Calculations with r2SCAN in VASP 6.6.1 gave the effective hole mass, band gap, effective electron mass and volume per atom for 10 crystals of space group Cm, which are tabulated below.

```
crystal        hole mass (mₑ)  band gap (eV)  electron mass (mₑ)  volume per atom (Å³)
Y3ScZrHfO10             1.811           4.85                0.60                 15.03
Al2GaInSb2P2            0.241           0.34                0.22                 25.82
MgZnSe2                 0.456           2.60                0.18                 24.49
Al2Ga4SbAs3P2           0.237           0.83                0.16                 22.90
Al5InSb5As              0.188           0.96                0.12                 29.18
Zn7Hg2Te6S3             0.198           0.36                0.11                 26.84
Zn3HgSe4                0.257           0.97                0.09                 24.35
Zn3HgTe3Se              0.219           0.74                0.08                 28.69
AlGa5As6                0.169           1.07                0.08                 22.77
AlGa4Sb4As              0.095           0.59                0.04                 27.71
```

Crystals with a larger effective electron mass mostly showed a larger effective hole mass as well. One deviation concerned Al2Ga4SbAs3P2 and Zn3HgSe4. Although Al2Ga4SbAs3P2 had the larger effective electron mass, with 0.16 mₑ against 0.09 mₑ, its effective hole mass (0.237 mₑ) was smaller than that of Zn3HgSe4 (0.257 mₑ). The trend was likewise not followed by Al5InSb5As relative to Zn3HgTe3Se. The effective electron mass was 0.12 mₑ for Al5InSb5As and 0.08 mₑ for Zn3HgTe3Se, while the effective hole mass was 0.188 mₑ for Al5InSb5As and 0.219 mₑ for Zn3HgTe3Se, so a larger effective electron mass was paired with an effective hole mass that was smaller. The calculations placed Y3ScZrHfO10 at the top of the range in effective hole mass, with 1.811 mₑ, and AlGa4Sb4As at the bottom, with 0.095 mₑ.